# Refractive index, minimum optical phonon frequency, static permittivity and maximum zone-centre phonon frequency without LO shift for crystals of space group P3m1 that contain oxygen

The refractive index, minimum optical phonon frequency, static permittivity and maximum zone-centre phonon frequency without LO shift given below for 16 crystals of space group P3m1 that contain oxygen were obtained from PBEsol calculations performed with VASP.

```json
[
  {"crystal": "Zr2HfPb3O9", "long-wavelength refractive index": 2.448, "min. optical phonon at Γ (cm⁻¹)": 29.3, "static relative permittivity": 48.86, "max. phonon at Γ, no LO shift (cm⁻¹)": 783.2},
  {"crystal": "ScGaO3", "long-wavelength refractive index": 2.155, "min. optical phonon at Γ (cm⁻¹)": 75.0, "static relative permittivity": 24.98, "max. phonon at Γ, no LO shift (cm⁻¹)": 550.2},
  {"crystal": "ScGa2InO6", "long-wavelength refractive index": 2.159, "min. optical phonon at Γ (cm⁻¹)": 77.6, "static relative permittivity": 20.62, "max. phonon at Γ, no LO shift (cm⁻¹)": 708.8},
  {"crystal": "LuGaO3", "long-wavelength refractive index": 2.154, "min. optical phonon at Γ (cm⁻¹)": 88.3, "static relative permittivity": 13.62, "max. phonon at Γ, no LO shift (cm⁻¹)": 683.2},
  {"crystal": "Mg4SiSnO8", "long-wavelength refractive index": 1.801, "min. optical phonon at Γ (cm⁻¹)": 97.5, "static relative permittivity": 10.77, "max. phonon at Γ, no LO shift (cm⁻¹)": 892.1},
  {"crystal": "YGaO3", "long-wavelength refractive index": 2.207, "min. optical phonon at Γ (cm⁻¹)": 101.6, "static relative permittivity": 15.16, "max. phonon at Γ, no LO shift (cm⁻¹)": 666.6},
  {"crystal": "CaZnO2", "long-wavelength refractive index": 2.050, "min. optical phonon at Γ (cm⁻¹)": 102.0, "static relative permittivity": 10.11, "max. phonon at Γ, no LO shift (cm⁻¹)": 519.3},
  {"crystal": "BaTiO3", "long-wavelength refractive index": 2.513, "min. optical phonon at Γ (cm⁻¹)": 107.1, "static relative permittivity": 33.12, "max. phonon at Γ, no LO shift (cm⁻¹)": 750.7},
  {"crystal": "LaAlO3", "long-wavelength refractive index": 2.162, "min. optical phonon at Γ (cm⁻¹)": 109.8, "static relative permittivity": 24.04, "max. phonon at Γ, no LO shift (cm⁻¹)": 710.2},
  {"crystal": "LaYO3", "long-wavelength refractive index": 2.171, "min. optical phonon at Γ (cm⁻¹)": 119.6, "static relative permittivity": 21.91, "max. phonon at Γ, no LO shift (cm⁻¹)": 492.3},
  {"crystal": "Mg4TiSiO8", "long-wavelength refractive index": 1.785, "min. optical phonon at Γ (cm⁻¹)": 120.2, "static relative permittivity": 8.65, "max. phonon at Γ, no LO shift (cm⁻¹)": 913.7},
  {"crystal": "LuAlO3", "long-wavelength refractive index": 1.976, "min. optical phonon at Γ (cm⁻¹)": 128.0, "static relative permittivity": 11.97, "max. phonon at Γ, no LO shift (cm⁻¹)": 747.1},
  {"crystal": "Mg4SiGeO8", "long-wavelength refractive index": 1.734, "min. optical phonon at Γ (cm⁻¹)": 133.2, "static relative permittivity": 8.08, "max. phonon at Γ, no LO shift (cm⁻¹)": 933.2},
  {"crystal": "LaScO3", "long-wavelength refractive index": 2.253, "min. optical phonon at Γ (cm⁻¹)": 133.7, "static relative permittivity": 23.61, "max. phonon at Γ, no LO shift (cm⁻¹)": 575.7},
  {"crystal": "ScInO3", "long-wavelength refractive index": 2.277, "min. optical phonon at Γ (cm⁻¹)": 134.4, "static relative permittivity": 24.27, "max. phonon at Γ, no LO shift (cm⁻¹)": 559.5},
  {"crystal": "MgBeO2", "long-wavelength refractive index": 1.769, "min. optical phonon at Γ (cm⁻¹)": 220.0, "static relative permittivity": 10.52, "max. phonon at Γ, no LO shift (cm⁻¹)": 842.5}
]
```

Across the table, the refractive index is highest for BaTiO3 (2.513) and lowest for Mg4SiGeO8 (1.734). Crystals with a higher static permittivity generally also have a higher refractive index, although the trend is not without exceptions.

A comparison of ScGaO3 and YGaO3 runs against this tendency. ScGaO3 has the higher static permittivity of the two (24.98 against 15.16), while its refractive index (2.155) is lower than that of YGaO3 (2.207). Of the crystals listed, 4 contain magnesium. Their refractive index averages 1.772, whereas the remaining crystals average 2.210. It should be borne in mind that these calculations give no indication of whether every crystal listed can be synthesised. Some are known only as hypothetical structures.